**Crystals of two elements: net spin moments per atom**

Using r2SCAN-L in VASP 6.6.1, we calculated the net spin moments per atom of 11 crystals of two elements, and the results are listed below. Structure relaxation was done separately, with PBEsol, ahead of the calculations reported here. The column for mean atomic mass is taken from the formula of each crystal, not from the calculations.

```
crystal   structure  net moment per atom (μB)  mean atomic mass (u)
CoPd           Pmma                      1.14                    83
CoNi2         P-3m1                      1.01                    59
FeCo      CsCl type                      2.27                    57
MnFe      CsCl type                      1.53                    55
CoPd3      P6_3/mmc                      0.77                    95
Fe2Ir7        P-31m                      0.56                   162
CrPt3    Cu3Au type                      0.70                   159
CoNi4          C2/m                      0.85                    59
Co3Ni2        P-3m1                      1.25                    59
Co5Pd3         Amm2                      1.28                    77
CrPd3    Cu3Au type                      0.74                    93
```

There is a general tendency for the mean atomic mass to be lower in crystals whose net spin moment per atom is larger. Counterexample: CoPd, net spin moment per atom 1.14 μB, mean atomic mass 83 u, against CoNi4, net spin moment per atom 0.85 μB, mean atomic mass 59 u. The net spin moment per atom is larger for CoPd, the mean atomic mass higher. The 3 crystals that contain iron have a mean net spin moment per atom of 1.45 μB. The rest average 0.97 μB.